Calculated maximum instantaneous d-shell moment and maximum lasting d-shell moment for crystals of four elements

I ran PBEsol+DMFT calculations in w2dynamics on 10 crystals of four elements, and the table below collects their maximum instantaneous d-shell moment and maximum lasting d-shell moment. I used structures that had already been relaxed with r2SCAN. The DMFT results are for the paramagnetic state at 600 K.

| crystal | structure | max. instantaneous moment of a d shell (μB) | max. lasting moment of a d shell (μB) |
|---|---|---|---|
| Mn2AlCo4Ge | P4/mmm | 3.6 | 3.365 |
| CaFeBrO2 | C2/m | 4.7 | 4.712 |
| CaFeClO2 | C2/m | 4.7 | 4.704 |
| TiMnTlPt | F-43m | 3.6 | 3.403 |
| ZrTaCo4Si4 | Cmmm | 1.3 | 0.119 |
| Nb2V2CN3 | P3m1 | 1.7 | 0.228 |
| TiMoSiC3 | P3m1 | 1.7 | 0.194 |
| SrMnPF | P4/nmm | 4.5 | 4.429 |
| TaMoCN | Pmm2 | 1.7 | 0.000 |
| Nb2WCN2 | Amm2 | 1.6 | 0.000 |

Where the maximum lasting d-shell moment is larger, the maximum instantaneous d-shell moment is usually larger too. ZrTaCo4Si4 and TaMoCN do not fit the tendency. With 0.119 μB against 0.000 μB, ZrTaCo4Si4 has the larger maximum lasting d-shell moment, while its maximum instantaneous d-shell moment of 1.3 μB is smaller than the 1.7 μB of TaMoCN. For the 4 entries that contain carbon, the mean maximum instantaneous d-shell moment comes to 1.7 μB. For the others it is 3.7 μB.